Results for crystals that contain phosphorus: band gaps

Calculations with r2SCAN in VASP 6.6.1 give the band gaps listed below for 11 crystals that contain phosphorus. All calculations use crystal structures that had previously been relaxed with PBE. The column of mean atomic mass requires no calculation, as it is determined by the formula.

<table>
<tr><th>crystal</th><th>structure</th><th>band gap (eV)</th><th>mean atomic mass (u)</th></tr>
<tr><td>KYPt2P2</td><td>Pmm2</td><td>0.00</td><td>96.7</td></tr>
<tr><td>GaSb2AsP2</td><td>P3m1</td><td>0.00</td><td>75.0</td></tr>
<tr><td>AlSb4P5</td><td>R3m</td><td>0.27</td><td>66.9</td></tr>
<tr><td>MoP</td><td>WC type</td><td>0.00</td><td>63.5</td></tr>
<tr><td>GaInP2</td><td>R-3m</td><td>0.00</td><td>61.6</td></tr>
<tr><td>Na3Bi2PS6</td><td>P-3m1</td><td>0.29</td><td>59.2</td></tr>
<tr><td>Li3Bi2PS6</td><td>P-3m1</td><td>0.62</td><td>55.2</td></tr>
<tr><td>Ni2AsPS2</td><td>P2_1</td><td>0.00</td><td>47.9</td></tr>
<tr><td>B2SbP</td><td>P3m1</td><td>0.51</td><td>43.6</td></tr>
<tr><td>GaBPN</td><td>R3m</td><td>0.93</td><td>31.4</td></tr>
<tr><td>LiPS3</td><td>C2/m</td><td>2.05</td><td>26.8</td></tr>
</table>

Crystals with a higher mean atomic mass tend to have a smaller band gap. One exception concerns AlSb4P5 and Ni2AsPS2. The mean atomic mass is higher for AlSb4P5 (66.9 u) than for Ni2AsPS2 (47.9 u), while the band gap of AlSb4P5, at 0.27 eV, is larger than that of Ni2AsPS2, at 0.00 eV.